# Calculated surface energy and minimum direct gap for films with (010) faces that contain oxygen

Here are 14 films with (010) faces that contain oxygen. For each one we give the surface energy and minimum direct gap, calculated with LDA in VASP.

```
crystal	crystal structure	film	surface energy (J/m²)	minimum direct gap (eV)
Na2SO4(010)	Fddd	7.1 Å	0.6	4.42
LaYO3(010)	P2_1/m	3.7 Å	1.2	3.49
ZrTiO4(010)	Pc	4.9 Å	1.0	3.29
LaYSc2O6(010)	Cm	5.1 Å	1.5	2.92
TiO2(010)	Pbcn	5.4 Å	1.2	2.77
Si2N2O(010)	Cmc2_1	5.5 Å	2.3	2.76
Li3Zn2SbO6(010)	C2/m	9.0 Å	1.2	2.59
Mg4CdO5(010)	Immm	4.3 Å	1.0	2.26
ZrSi3O8(010)	Cmmm	9.4 Å	1.4	2.20
Nb2O5(010)	Pmmn	12.8 Å	0.9	2.16
MgZnO2(010)	Cm	4.9 Å	1.5	2.13
ZrO2(010)	P2_1/c	10.4 Å	2.8	2.05
HfSiO4(010)	Cmmm	6.5 Å	1.3	2.01
V2O5(010)	Pmmn	11.6 Å	0.8	1.26
```

Of all crystals here, ZrO2(010) has the highest surface energy: 2.8 J/m². Na2SO4(010) has the lowest surface energy: 0.6 J/m². There is no clear link between the minimum direct gap and the surface energy here.